Calculated values of band gaps for crystals of three elements

We calculate the band gaps of 13 crystals of three elements with LDA in ABINIT, and the table below gives the results. We relax the crystal structures with PBE before these calculations. The column of mean atomic masses needs no calculation, since the formula fixes it.

\begin{tabular}{lrrr}
\hline
crystal & structure & mean atomic mass (u) & band gap (eV) \\
\hline
AlBSb2 & P3m1 & 70.33 & 0.00 \\
ZnCd3N & Pm-3m & 83.32 & 0.00 \\
NbMoN2 & P3m1 & 54.22 & 0.00 \\
ZnBC & P-6m2 & 29.40 & 0.00 \\
HfNbN2 & P-6m2 & 74.85 & 0.00 \\
TaMoN2 & P-6m2 & 76.23 & 0.00 \\
Mg3HgO4 & Cmmm & 42.19 & 0.61 \\
Al5As2P3 & R3m & 37.77 & 1.29 \\
CsInI2 & P-3m1 & 125.38 & 2.17 \\
GaAlN2 & P3m1 & 31.18 & 2.73 \\
AlGa3O6 & R3 & 33.21 & 2.96 \\
CsPbF3 & I4/mcm & 79.42 & 2.99 \\
ZrHfO4 & P-4m2 & 55.62 & 4.16 \\
\hline
\end{tabular}

A close match in band gap (2.96 eV for AlGa3O6, 2.99 eV for CsPbF3) does not carry over to the mean atomic mass, which is 33.21 u for AlGa3O6 and 79.42 u for CsPbF3. The mean atomic mass does not follow the band gap in any clear way in this set.